Using UPET with PET-OMAD-S, we calculated the mean nearest-neighbour distance, transverse speed of sound, entropy at 298 K and heat capacity at 300 K of 7 crystals of the CsCl type that contain beryllium. Here are the numbers.

```
crystal  mean nearest-neighbour distance (Å)  transverse speed of sound (km/s)  entropy at 298 K (J/(K·mol of atoms))  isobaric heat capacity at 300 K (J/(K·mol of atoms))
HfBe                                    2.68                              2.70                                   25.5                                                  20.9
BePd                                    2.42                              2.76                                   24.2                                                  21.7
TiBe                                    2.52                              4.38                                   18.3                                                  19.6
BeNi                                    2.24                              3.64                                   18.1                                                  19.8
BeRh                                    2.38                              3.43                                   22.1                                                  20.9
BeCu                                    2.31                              3.27                                   23.0                                                  21.1
BeAu                                    2.54                              1.87                                   35.2                                                  23.6
```

The mean nearest-neighbour distance is largest for HfBe (2.68 Å) and smallest for BeNi (2.24 Å). Crystals with a larger mean nearest-neighbour distance tend to have a higher entropy at 298 K as well, though not in every case. One exception is TiBe compared with BeCu: TiBe has the larger mean nearest-neighbour distance of the two (2.52 Å against 2.31 Å), yet its entropy at 298 K is lower (18.3 J/(K·mol of atoms) against 23.0 J/(K·mol of atoms)).